In the table below are the minimum direct gaps of 13 crystals of two elements. These values were not taken from elsewhere but calculated by us with rSCAN in VASP. The structures used here were relaxed beforehand with PBEsol. We list the mean atomic mass only for reference, since it follows from the chemical formula and not from the calculations.

| crystal | structure | minimum direct gap (eV) | mean atomic mass (u) |
|---|---|---|---|
| AgP2 | P2_1/c | 0.90 | 56.61 |
| GeO2 | P4_12_12 | 3.77 | 34.88 |
| AlAs | wurtzite | 2.24 | 50.95 |
| SiGe | P-6m2 | 0.81 | 50.36 |
| AgSb2 | P2_1/c | 0.76 | 117.13 |
| Si3Ge | P-4m2 | 0.86 | 39.22 |
| HfO2 | P4_2/nmc | 5.26 | 70.16 |
| CsI | CsCl type | 4.59 | 129.91 |
| Rb3Sb | P6_3/mmc | 0.54 | 94.54 |
| PbO2 | rutile | 1.73 | 79.73 |
| ZrO2 | P4_2/nmc | 4.72 | 41.07 |
| Ga2O3 | C2/m | 2.95 | 37.49 |
| PtAs2 | Pa-3 | 1.16 | 114.97 |

Of all the entries, HfO2 shows the largest minimum direct gap, namely 5.26 eV, and Rb3Sb the smallest, namely 0.54 eV. We see no clear relation between the minimum direct gap and the mean atomic mass in this table. The mean minimum direct gap of the 5 crystals that contain oxygen is 3.69 eV. The crystals that remain have a mean minimum direct gap of 1.48 eV.